The workflow computed densities of states near the Fermi level for 13 crystals that contain palladium. It used r2SCAN as the method and the unnamed code as the program. The results are collected in the following table. The structures used here come from a prior relaxation with PBE. Mean atomic masses are taken from the chemical formulas. They are not outputs of the calculations.

| crystal | structure | DOS within 0.2 eV of the Fermi level (states/eV per atom) | mean atomic mass (u) |
|---|---|---|---|
| Ti3CoPd2Ge3 | Amm2 | 0.70 | 70.4 |
| Fe4Pd3 | R-3m | 0.83 | 77.5 |
| NiPdSi | P-62m | 0.24 | 64.4 |
| In2Au6PdBi | P3m1 | 0.36 | 172.7 |
| Ti3Pd5 | P4/mmm | 0.64 | 84.5 |
| MnCo2Pd | P4mm | 0.59 | 69.8 |
| Fe2Pd | P-3m1 | 0.89 | 72.7 |
| MgNiPd2O4 | C2/m | 0.26 | 45.0 |
| ZnPd | P4/mmm | 0.21 | 85.9 |
| CoNi2Pd | C2/m | 1.03 | 70.7 |
| PdPtF6 | R-3 | 1.06 | 51.9 |
| InPd2Sb | Pmma | 0.33 | 112.4 |
| Li3Al2Pd3 | Pmm2 | 0.38 | 49.3 |

The density of states near the Fermi level does not follow the mean atomic mass in any clear way here. The density of states near the Fermi level is highest for PdPtF6 (1.06 states/eV per atom) and lowest for ZnPd (0.21 states/eV per atom).